### Crystals that contain hafnium: calculated volume per atom, minimum direct gap and effective electron mass

For 8 crystals that contain hafnium, the volume per atom, minimum direct gap and effective electron mass were calculated with PBEsol using VASP 6.6.1, and the values are given below.

| crystal | structure | volume per atom (Å³) | minimum direct gap (eV) | electron mass (mₑ) |
|---|---|---|---|---|
| LuHf2TaO8 | I-4 | 11.170 | 3.90 | 1.850 |
| Li2HfTeO6 | R3 | 10.590 | 3.54 | 0.799 |
| HfTi2SnO8 | P2 | 12.622 | 3.15 | 1.232 |
| Zr2HfSiO8 | P2/m | 11.422 | 2.52 | 0.663 |
| NaLaHfTiO6 | F-43m | 12.431 | 2.39 | 0.602 |
| HfGeO3 | cubic perovskite | 13.320 | 1.83 | 0.273 |
| HfGe4SnO8 | P2/m | 14.251 | 1.56 | 0.586 |
| Zr3HfSe8 | P-43m | 23.174 | 0.43 | 0.219 |

For Zr3HfSe8 a volume per atom of 23.174 Å³ was obtained, the largest in the set, and for Li2HfTeO6 one of 10.590 Å³, the smallest. Where the minimum direct gap is larger, the volume per atom is mostly smaller. An exception is found in LuHf2TaO8 and Li2HfTeO6: the minimum direct gap of LuHf2TaO8 is larger (3.90 eV against 3.54 eV), yet its volume per atom is larger (11.170 Å³ against 10.590 Å³). Some of these crystals exist only on paper, and calculations of this kind do not show whether all of them can be made.